**Density and volume per atom of crystals that contain nitrogen: calculated values**

The following table presents the density and volume per atom of 17 crystals that contain nitrogen, as calculated with PBEsol using VASP. The mean atomic mass given in the table is not a result of the calculations. It follows directly from the chemical formula.

| crystal | density (g/cm³) | mean atomic mass (u) | volume per atom (Å³) |
|---|---|---|---|
| ZrSi4GeN8 (Pm) | 3.9 | 27.73 | 11.8 |
| Al5InN6 (P2/m) | 5.1 | 27.81 | 9.0 |
| GaB3SbN3 (R3m) | 3.7 | 33.24 | 14.8 |
| YAlN2 (I4_1/amd) | 5.1 | 35.98 | 11.7 |
| Ti2NbCN2 (Amm2) | 6.4 | 38.11 | 9.9 |
| Al2Ga5InN8 (I-4m2) | 5.6 | 39.34 | 11.6 |
| Zr2HfSi3N8 (P1) | 5.7 | 39.80 | 11.6 |
| Ti3Nb2N5 (Immm) | 6.8 | 39.94 | 9.8 |
| Zn2NCl (P3m1) | 4.5 | 45.05 | 16.5 |
| Y2ScInN4 (P2/m) | 6.2 | 49.20 | 13.1 |
| GaIn2N3 (Imm2) | 6.7 | 56.90 | 14.0 |
| Al2Mo4CN (P-3m1) | 7.5 | 57.97 | 12.9 |
| GaWN2 (P6_3/mmc) | 11.1 | 70.39 | 10.6 |
| TiW2CN2 (Amm2) | 12.6 | 75.93 | 10.0 |
| ZrHf3N4 (Pm-3m) | 12.4 | 85.34 | 11.4 |
| Zr3Hf3N4 (Cm) | 10.4 | 86.52 | 13.9 |
| Er3AlN (Pm-3m) | 8.6 | 108.55 | 21.0 |

The highest density in the table belongs to TiW2CN2, with 12.6 g/cm³. The lowest density is that of GaB3SbN3, with 3.7 g/cm³. The density and the mean atomic mass vary largely in the same direction: a higher density usually coincides with a higher mean atomic mass. A counterexample is provided by Ti2NbCN2 and Zn2NCl. With a density of 6.4 g/cm³, Ti2NbCN2 exceeds the 4.5 g/cm³ of Zn2NCl in this respect, yet its mean atomic mass is lower: 38.11 u, as opposed to 45.05 u for Zn2NCl. The volume per atom of Zn2NCl is 16.5 Å³, whereas that of Ti2NbCN2 is 9.9 Å³. Because density is the mean atomic mass divided by this volume, the more spacious arrangement of Zn2NCl makes it the less dense crystal even though its atoms are heavier. A comparison of averages gives a mean density of 9.5 g/cm³ for the 3 crystals that contain hafnium, against 6.7 g/cm³ for all other entries.